We list below the density and volume per atom of 10 crystals of space group P6_3/mmc. None of these numbers is measured: all come from LAK calculations run in VASP.

| crystal | density (g/cm³) | volume per atom (Å³) |
|---|---|---|
| CsCaBr3 | 3.688 | 37.159 |
| Na3Bi | 3.650 | 31.616 |
| PtSb | 10.162 | 25.887 |
| ScTlS2 | 5.329 | 24.421 |
| NaNbS2 | 4.078 | 18.326 |
| InNi2 | 8.879 | 14.475 |
| YScO3 | 4.341 | 13.912 |
| Ti3GeC2 | 5.274 | 12.607 |
| AlW3C2 | 13.248 | 12.587 |
| C | 3.483 | 5.727 |

We find no clear connection between the volume per atom and the density of these crystals. Density follows from two numbers: the mean atomic mass and the volume per atom. Their ratio, in u per Å³, times 1.6605 is the density in g/cm³. The volume per atom is largest for CsCaBr3, at 37.159 Å³, and smallest for C, at 5.727 Å³. The volume per atom hardly differs between Ti3GeC2 (12.607 Å³) and AlW3C2 (12.587 Å³). Their densities, however, are quite different, 5.274 g/cm³ against 13.248 g/cm³. The 3 crystals that contain carbon have a mean volume per atom of 10.307 Å³, the others one of 23.685 Å³.